Here we collect calculated effective electron mass, minimum direct gap and formation energy for 11 crystals of space group Amm2. The calculations used PBEsol and were run in GPAW.

```
crystal       electron mass (mₑ)  minimum direct gap (eV)  formation energy (eV/atom)
HfCd2Cu4SnS8                 0.1                    0.387                      -0.601
SrCdS2O8                     0.5                    3.361                      -1.845
Na2LiS3                      0.3                    1.518                      -0.866
Na2PdBr3Cl                   0.6                    0.756                      -1.167
BaCaZr2O6                    0.7                    3.651                      -3.316
Al4AsP3                      0.3                    1.311                      -0.537
KYSn2O6                      0.2                    2.321                      -2.153
Ca2TiSnO6                    1.4                    3.586                      -2.678
KTi2AlO6                     2.2                    3.212                      -2.762
Na5LiS6                      0.3                    1.613                      -0.851
KLaZr2O6                     0.7                    3.429                      -3.282
```

The minimum direct gap ranges from 0.387 eV for HfCd2Cu4SnS8 to 3.651 eV for BaCaZr2O6. Crystals with a larger minimum direct gap mostly have a lower formation energy, though this is a tendency and not a strict rule. Compare Na5LiS6 with Na2PdBr3Cl. Although Na5LiS6 has the larger minimum direct gap (1.613 eV versus 0.756 eV), its formation energy of -0.851 eV/atom is higher than the -1.167 eV/atom of Na2PdBr3Cl. If we separate out the 6 crystals that contain oxygen, their mean minimum direct gap comes to 3.260 eV, against 1.117 eV for the rest.